## Table of lattice parameter a and density for crystals with the rock-salt structure

For 13 crystals with the rock-salt structure, the table gives the lattice parameter a and density as calculated with HSE06 in VASP. Mean atomic masses are given by the formula of each crystal and are not calculated results.

| crystal | a (Å) | density (g/cm³) | mean atomic mass (u) |
|---|---|---|---|
| InTe | 6.205 | 6.7 | 121.21 |
| InPd | 5.419 | 9.2 | 110.62 |
| SnAs | 5.718 | 6.9 | 96.82 |
| CdSe | 5.705 | 6.8 | 95.69 |
| HfC | 4.626 | 12.8 | 95.25 |
| BaO | 5.570 | 5.9 | 76.66 |
| InP | 5.484 | 5.9 | 72.90 |
| GaAs | 5.325 | 6.4 | 72.32 |
| CdS | 5.470 | 5.9 | 72.23 |
| KBr | 6.670 | 2.7 | 59.50 |
| ZrB | 4.893 | 5.8 | 51.02 |
| KCl | 6.353 | 1.9 | 37.27 |
| AlN | 4.031 | 4.2 | 20.49 |

With 6.670 Å, KBr has the largest lattice parameter a of all, while the lattice parameter a of AlN, 4.031 Å, is the smallest in the table. Between density and lattice parameter a, the values in the table reveal no clear connection.